### Band gaps of crystals of space group I-4m2

The table lists the band gaps of 14 crystals of space group I-4m2, calculated with PBE0@PBE in GPAW. A relaxation with PBEsol provides the crystal structures used here. Unlike the other columns, the mean atomic mass follows directly from the formula.

```
crystal     mean atomic mass (u)  band gap (eV)
ZrHfSi2O8                   37.8           7.71
Hf2SiGeO8                   48.8           7.62
Hf2SiSnO8                   52.6           6.09
ZnCd2S3                     64.4           3.04
MgCd2SeS2                   65.4           3.01
AlGa2P3                     43.2           2.87
Al2InAsP2                   50.9           2.81
AlGa2AsP2                   50.5           2.73
Zn2HgS3                     71.3           2.72
Zn3Te2Se                    88.4           2.69
Si2PbC3                     49.9           2.49
Al2GaSbAs2                  65.9           2.35
ZnCd2Se3                    87.9           2.33
ZnCd2Te3                   112.2           2.32
```

The band gap ranges from 2.32 eV for ZnCd2Te3 to 7.71 eV for ZrHfSi2O8. The table shows a tendency for the mean atomic mass to decrease as the band gap increases.

MgCd2SeS2 and Si2PbC3 go against this tendency: MgCd2SeS2 has the larger band gap (3.01 eV against 2.49 eV), yet its mean atomic mass is higher (65.4 u against 49.9 u). ZnCd2S3 3.04 eV, ZnCd2Se3 2.33 eV, ZnCd2Te3 2.32 eV: each step moves one element down its group, and each step lowers the band gap.